Data brief: ionisation energy and band gap of films that contain oxygen

The table lists ionisation energy and band gap for 6 films that contain oxygen. All values were calculated with optB86b-vdW in VASP. Structure relaxation used a different method: LDA.

```json
[
  {"crystal": "Ag2O(111)", "crystal structure": "–", "film": "8 Å, O at the surface", "ionisation energy (eV)": 5.2, "band gap (eV)": 0.63},
  {"crystal": "Ag6SeO2(111)", "crystal structure": "–", "film": "8 Å, Se at the surface", "ionisation energy (eV)": 5.4, "band gap (eV)": 0.98},
  {"crystal": "Ag6SO2(111)", "crystal structure": "–", "film": "8 Å, S at the surface", "ionisation energy (eV)": 5.5, "band gap (eV)": 1.03},
  {"crystal": "ZrO2(010)", "crystal structure": "P2_1/c", "film": "10.4 Å", "ionisation energy (eV)": 3.7, "band gap (eV)": 1.70},
  {"crystal": "MgGaInO4(11-20)", "crystal structure": "R3m", "film": "8.3 Å", "ionisation energy (eV)": 6.1, "band gap (eV)": 1.94},
  {"crystal": "LiNbO3(11-20)", "crystal structure": "R3c", "film": "10.1 Å", "ionisation energy (eV)": 7.1, "band gap (eV)": 3.11}
]
```

LiNbO3(11-20) has the highest ionisation energy in the table: 7.1 eV. ZrO2(010) has the lowest: 3.7 eV. The band gap and the ionisation energy tend to rise together. Crystals with a larger band gap mostly have a higher ionisation energy. Compare ZrO2(010) with Ag6SeO2(111). The band gap of ZrO2(010) is larger, at 1.70 eV against 0.98 eV. The ionisation energy of ZrO2(010) is lower, at 3.7 eV against 5.4 eV. This breaks the trend.